For 12 crystals that contain selenium I give here the mean nearest-neighbour distance and density. The values come from my own calculations with PET-OMat-S+D3(BJ), run in UPET 0.3.1. The column of mean atomic mass needs no calculation, since the formula fixes it.

| crystal | mean nearest-neighbour distance (Å) | density (g/cm³) | mean atomic mass (u) |
|---|---|---|---|
| Al2SeS (R3m) | 2.38 | 2.996 | 41.25 |
| Zn2Cd2SeS3 (Fmm2) | 2.41 | 4.797 | 66.34 |
| Mg5PbTeSe4S (Cm) | 2.58 | 3.949 | 67.02 |
| MoSeS (Cm) | 2.44 | 6.178 | 68.99 |
| MoSe2 (R3m) | 2.53 | 7.131 | 84.63 |
| GaInSe2 (Pm) | 2.55 | 5.257 | 85.62 |
| Ga2In4TeSe5 (Cm) | 2.60 | 5.431 | 93.43 |
| WMoSe4 (Pmma) | 2.53 | 8.292 | 99.28 |
| Sb6Te7Se2 (C2/m) | 2.93 | 6.456 | 118.78 |
| BiSb3Te4Se2 (R3m) | 3.00 | 6.774 | 124.26 |
| Bi2TeSeS (R3m) | 2.94 | 7.517 | 131.32 |
| HgSe (P6_3mc) | 2.68 | 7.857 | 139.78 |

Where one crystal has a higher mean atomic mass than another, its mean nearest-neighbour distance is usually larger too. The mean nearest-neighbour distance of WMoSe4 is smaller than that of Mg5PbTeSe4S (2.53 Å against 2.58 Å), even though WMoSe4 has the higher mean atomic mass (99.28 u against 67.02 u).